Table of band gap and volume per atom, calculated with r2SCAN+SOC in the unnamed code, covering 10 crystals that contain oxygen.

<table>
<tr><th>crystal</th><th>structure</th><th>band gap (eV)</th><th>volume per atom (Å³)</th></tr>
<tr><td>La3ScO</td><td>Pm-3m</td><td>0.0</td><td>26.95</td></tr>
<tr><td>BaSnO3</td><td>cubic perovskite</td><td>1.6</td><td>14.10</td></tr>
<tr><td>TcO3</td><td>ReO3 type</td><td>0.0</td><td>13.00</td></tr>
<tr><td>SbO2</td><td>C2/c</td><td>2.8</td><td>12.88</td></tr>
<tr><td>BaCaTi2O6</td><td>Fm-3m</td><td>2.2</td><td>12.12</td></tr>
<tr><td>LuScAs2O8</td><td>I-4m2</td><td>4.5</td><td>12.07</td></tr>
<tr><td>ZnO</td><td>P6_3/mmc</td><td>1.5</td><td>11.32</td></tr>
<tr><td>ZrHf2TiO8</td><td>I-4</td><td>3.9</td><td>10.95</td></tr>
<tr><td>NiPdO2</td><td>R-3m</td><td>0.0</td><td>10.57</td></tr>
<tr><td>CoPtO2</td><td>R-3m</td><td>0.0</td><td>10.23</td></tr>
</table>

In this table the band gap and the volume per atom show no clear relation.